### Computed elastic constant C11, elastic constant C12 and elastic constant C33 of crystals of space group R-3m

Here 12 crystals of space group R-3m appear with their elastic constant C11, elastic constant C12 and elastic constant C33, each computed with PET-OMat-S using UPET 0.3.1.

```
crystal,C11 (GPa),C12 (GPa),C33 (GPa)
Nb3CrN4,432.98,189.55,329
Li3PdOs3O8,36.76,136.42,131
Rb4CrPtF12,24.49,11.56,25
V2PN,282.29,146.72,321
Ti4NbN5,453.93,168.15,425
SrHfSb2,84.13,27.55,76
HfNb6N7,386.03,191.19,338
HfCr4C5,383.29,137.53,357
GaPb6Bi,43.91,31.98,34
Co2Ni2Ag,292.42,132.84,280
In2Ni3,185.80,87.76,199
HfTaSi2,201.74,93.15,163
```

Of all entries, Ti4NbN5 reaches the highest elastic constant C33 (425 GPa), while Rb4CrPtF12 stays at the lowest (25 GPa). Crystals with a higher elastic constant C33 mostly have a higher elastic constant C11 as well. Compare HfCr4C5 with Nb3CrN4: HfCr4C5 has the higher elastic constant C33 (357 GPa versus 329 GPa) but the lower elastic constant C11 (383.29 GPa versus 432.98 GPa). The 4 crystals that contain nitrogen have a mean elastic constant C33 of 353 GPa, the others one of 158 GPa.